Films with (111) faces: density of states near the Fermi level and mean nearest-neighbour distance

This table gives the density of states near the Fermi level and mean nearest-neighbour distance of 15 films with (111) faces. The figures were calculated, using LDA within SIESTA 5.4.2.

```
crystal         crystal structure                     film  DOS within 0.2 eV of the Fermi level (states/eV per atom)  mean nearest-neighbour distance (Å)
Nb2Zn3Ag3(111)                  –   9 Å, Ag at the surface                                                      0.817                                 2.71
In2Cu3(111)                     –  10 Å, In at the surface                                                      0.284                                 2.50
Ti2Al3Pt3(111)                  –   9 Å, Pt at the surface                                                      0.713                                 2.61
ZrIr3(111)             Cu3Au type                    4.6 Å                                                      0.707                                 2.64
Cu3Sb2(111)                     –  10 Å, Sb at the surface                                                      0.325                                 2.49
TiAl3(111)                      –   9 Å, Al at the surface                                                      0.426                                 2.70
Cu3Au(111)             Cu3Au type                    8.6 Å                                                      0.256                                 2.55
NbZn3(111)                      –   9 Å, Zn at the surface                                                      0.702                                 2.61
NiAs2(111)               fluorite                   10.2 Å                                                      0.440                                 2.47
Ti2Al3Rh3(111)                  –   9 Å, Rh at the surface                                                      0.775                                 2.54
Ti2Al3Ir3(111)                  –   9 Å, Ir at the surface                                                      0.722                                 2.55
Cu(111)                       fcc                   16.5 Å                                                      0.290                                 2.48
Nb2Zn3Cd3(111)                  –   9 Å, Cd at the surface                                                      0.724                                 2.67
Ni2Cu3(111)                     –  10 Å, Ni at the surface                                                      0.999                                 2.43
Nb2Zn3Ir3(111)                  –   9 Å, Ir at the surface                                                      0.703                                 2.60
```

Knowing the density of states near the Fermi level of a crystal here tells us little about its mean nearest-neighbour distance. Averaged over the 5 crystals that contain copper, the density of states near the Fermi level is 0.431 states/eV per atom. For the remaining crystals it is 0.673 states/eV per atom.